Below are the minimum optical phonon frequency, maximum zone-centre phonon frequency without LO shift and mean nearest-neighbour distance for 13 crystals of space group R3m. All values are my own calculations, done with PBEsol in the unnamed plane-wave code.

```
crystal    min. optical phonon at Γ (cm⁻¹)  max. phonon at Γ, no LO shift (cm⁻¹)  mean nearest-neighbour distance (Å)
HfNbC                                  159                                 639.7                                 2.20
Nb3CN                                  110                                 627.0                                 2.17
Al2Ga3N5                                91                                 806.1                                 1.92
Si4C                                    78                                 714.8                                 2.08
AlGaIn2N4                               65                                 762.5                                 1.97
Zn3AlInO6                               54                                 671.7                                 1.95
AlGaSbAs                                53                                 322.1                                 2.51
In2AsP                                  36                                 318.5                                 2.58
CdS                                     34                                 295.6                                 2.52
GaIn4As5                                31                                 246.5                                 2.58
Zn4Se3O                                -44                                 499.2                                 2.26
TiCuO2                                 -84                                 533.8                                 2.09
BaMgTi2O6                             -171                                 823.3                                 1.96
```

Sorting by maximum zone-centre phonon frequency without LO shift roughly reverses the order by mean nearest-neighbour distance, since higher maximum zone-centre phonon frequencies without LO shift tend to come with smaller mean nearest-neighbour distances. I note HfNbC against TiCuO2 as an exception: the maximum zone-centre phonon frequency without LO shift is 639.7 cm⁻¹ vs. 533.8 cm⁻¹, so the maximum zone-centre phonon frequency without LO shift of HfNbC is higher, while its mean nearest-neighbour distance, 2.20 Å, is larger than the 2.09 Å I get for TiCuO2. Reading the phonon table: any frequency given with a minus sign is really an imaginary one. A structure with such a mode is not stable in this form.